Effective hole mass and minimum direct gap calculated for crystals of three elements

For 11 crystals of three elements, the effective hole mass and minimum direct gap were calculated with r2SCAN+D3(BJ) using the unnamed code, and the results are collected in the table. Before these calculations, the structures were relaxed with r2SCAN.

| crystal | hole mass (mₑ) | minimum direct gap (eV) |
|---|---|---|
| Al3InO6 (R-3) | 1.960 | 4.7 |
| LiNbO3 (R3c) | 1.937 | 4.1 |
| HfGeO4 (Pmn2_1) | 1.796 | 2.8 |
| ZrGeO4 (Pmn2_1) | 1.815 | 2.7 |
| LaNbS4 (I4_1/a) | 1.134 | 1.6 |
| Y2CdS4 (spinel) | 0.567 | 1.6 |
| Na3V6N11 (P4bm) | 1.674 | 1.4 |
| Zn5Te4Se (R3m) | 0.245 | 1.2 |
| LaNbSe4 (I4_1/a) | 0.946 | 1.1 |
| CuAsS2 (Pnma) | 1.019 | 0.4 |
| AlIn6As7 (Cm) | 0.069 | 0.4 |

Al3InO6 gave the largest effective hole mass of all the crystals listed (1.960 mₑ), and AlIn6As7 gave the smallest effective hole mass (0.069 mₑ). On the whole, the effective hole mass was larger where the minimum direct gap was larger, although the tendency was not strict. Zn5Te4Se did not follow this tendency. Its minimum direct gap was larger than that of CuAsS2 (1.2 eV against 0.4 eV), yet its effective hole mass was smaller, at 0.245 mₑ against 1.019 mₑ. We compared the 4 crystals that contain oxygen with the rest: their mean effective hole mass was 1.877 mₑ, compared with 0.808 mₑ for the others.